### Calculated volume per atom, net spin moment per atom, lattice parameter c and lattice parameter b of crystals of space group P2

Listed below are the volume per atom, net spin moment per atom, lattice parameter c and lattice parameter b of 12 crystals of space group P2. The numbers come from calculations with PBEsol as the method and VASP as the code.

\begin{tabular}{lrrrr}
\hline
crystal & volume per atom (Å³) & net moment per atom (μB) & c (Å) & b (Å) \\
\hline
MnCoAs2P2 & 13.795 & 0.132 & 5.794 & 5.61 \\
ZrHfCoNi3Si4 & 13.261 & 0.084 & 5.489 & 5.24 \\
HfTiNbMoO8 & 12.684 & 0.216 & 5.641 & 5.55 \\
LaTiTaNbO8 & 12.408 & 0.083 & 5.223 & 5.71 \\
HfTiVWO8 & 12.215 & 0.228 & 5.577 & 5.47 \\
Dy2TaNbO8 & 12.141 & 0.833 & 5.297 & 5.42 \\
HfNbV2O8 & 12.076 & 0.250 & 5.569 & 5.45 \\
HfV2MoO8 & 11.911 & 0.310 & 5.547 & 5.43 \\
HfTi2VO8 & 11.779 & 0.083 & 5.568 & 5.39 \\
HfTiV2O8 & 11.588 & 0.167 & 5.494 & 5.39 \\
MnCoW2O8 & 10.815 & 0.636 & 4.943 & 5.67 \\
MgCuMo2O8 & 10.682 & 0.083 & 4.866 & 5.68 \\
\hline
\end{tabular}

MnCoW2O8 and MgCuMo2O8 sit almost level in lattice parameter b (5.67 Å and 5.68 Å), while their net spin moment per atom values, 0.636 μB and 0.083 μB, are well apart. In these data the net spin moment per atom does not follow the lattice parameter b in any evident way.